## Basal-plane Drude plasma energy and product of resistivity and mean free path in crystals of three elements

I calculated the basal-plane Drude plasma energy and product of resistivity and mean free path of 20 crystals of three elements with r2SCAN, using the unnamed plane-wave code, and the table lists the results.

<table>
<tr><th>crystal</th><th>basal-plane Drude plasma energy (eV)</th><th>resistivity × mean free path (×10⁻¹⁶ Ω m²)</th></tr>
<tr><td>TaNbC2 (P4/mmm)</td><td>7.848</td><td>7.2</td></tr>
<tr><td>NbCo2Ru (P4/mmm)</td><td>5.121</td><td>7.3</td></tr>
<tr><td>WMoC (P3m1)</td><td>6.239</td><td>7.9</td></tr>
<tr><td>Nb2VC3 (P-3m1)</td><td>5.658</td><td>8.7</td></tr>
<tr><td>Ta2CuIr (I4/mmm)</td><td>5.620</td><td>9.0</td></tr>
<tr><td>In2AuSn (P-6m2)</td><td>8.172</td><td>9.3</td></tr>
<tr><td>AgPd2Sn (P4/mmm)</td><td>7.064</td><td>9.4</td></tr>
<tr><td>PdPtSn2 (P-3m1)</td><td>8.028</td><td>10.0</td></tr>
<tr><td>HfTaN2 (P-3m1)</td><td>5.939</td><td>10.1</td></tr>
<tr><td>BaNi2P2 (I4/mmm)</td><td>5.645</td><td>10.6</td></tr>
<tr><td>TiAl3Ni2 (P-3m1)</td><td>4.079</td><td>11.8</td></tr>
<tr><td>ZrNbSi (P3m1)</td><td>4.909</td><td>12.7</td></tr>
<tr><td>Al2NiRu (P4/mmm)</td><td>5.212</td><td>12.7</td></tr>
<tr><td>In2Ni3Ag (P-6m2)</td><td>3.774</td><td>13.7</td></tr>
<tr><td>TiAl2Ag (P4/mmm)</td><td>4.156</td><td>13.7</td></tr>
<tr><td>LaGa3Pt (I4mm)</td><td>4.882</td><td>15.0</td></tr>
<tr><td>AlCuPd2 (P4/mmm)</td><td>4.294</td><td>17.4</td></tr>
<tr><td>LiMg2P2 (I4/mmm)</td><td>2.961</td><td>22.8</td></tr>
<tr><td>Ta2NbN3 (P-62m)</td><td>3.203</td><td>35.3</td></tr>
<tr><td>NbAlC2 (P-6m2)</td><td>2.137</td><td>43.3</td></tr>
</table>

The product of resistivity and mean free path ranges from 7.2 ×10⁻¹⁶ Ω m² for TaNbC2 to 43.3 ×10⁻¹⁶ Ω m² for NbAlC2. I see a general tendency for the basal-plane Drude plasma energy to be lower in crystals whose product of resistivity and mean free path is larger. The basal-plane Drude plasma energy of PdPtSn2 is higher than that of NbCo2Ru (8.028 eV against 5.121 eV), even though PdPtSn2 has the larger product of resistivity and mean free path (10.0 ×10⁻¹⁶ Ω m² against 7.3 ×10⁻¹⁶ Ω m²). I also find the tendency broken by In2AuSn and WMoC. The product of resistivity and mean free path of In2AuSn is larger, 9.3 ×10⁻¹⁶ Ω m² compared with 7.9 ×10⁻¹⁶ Ω m² for WMoC, but its basal-plane Drude plasma energy is higher, at 8.172 eV against 6.239 eV.